## Calculated band gap and mean nearest-neighbour distance of films with (001) faces that contain tin

All entries in the table come from r2SCAN calculations in VASP and give the band gap and mean nearest-neighbour distance of 8 films with (001) faces that contain tin.

```
crystal	crystal structure	film	band gap (eV)	mean nearest-neighbour distance (Å)
Sn(001)	I4_1/amd	6.3 Å	0.000	2.938
CuAgAu2Sn2(001)	Immm	13.5 Å	0.000	2.787
AuSn4(001)	Ccce	6.5 Å	0.000	2.703
RhSn(001)	P2_13	7.7 Å	0.000	2.648
Ni3Sn2Bi2(001)	C2/m	10.5 Å	0.000	2.571
Ni3Sn4(001)	C2/m	5.0 Å	0.000	2.536
HfSnO4(001)	P2_1/c	5.3 Å	3.105	1.969
GeSnO4(001)	I4_1/a	5.4 Å	1.992	1.830
```

- GeSnO4(001) sits at the bottom of the mean nearest-neighbour distance range with 1.830 Å, and Sn(001) at the top with 2.938 Å.
- A larger mean nearest-neighbour distance mostly goes with a smaller band gap, though not in every case.
- Exceptions exist. One is HfSnO4(001), whose mean nearest-neighbour distance of 1.969 Å is larger than the 1.830 Å of GeSnO4(001), while its band gap of 3.105 eV is larger than the 1.992 eV of GeSnO4(001).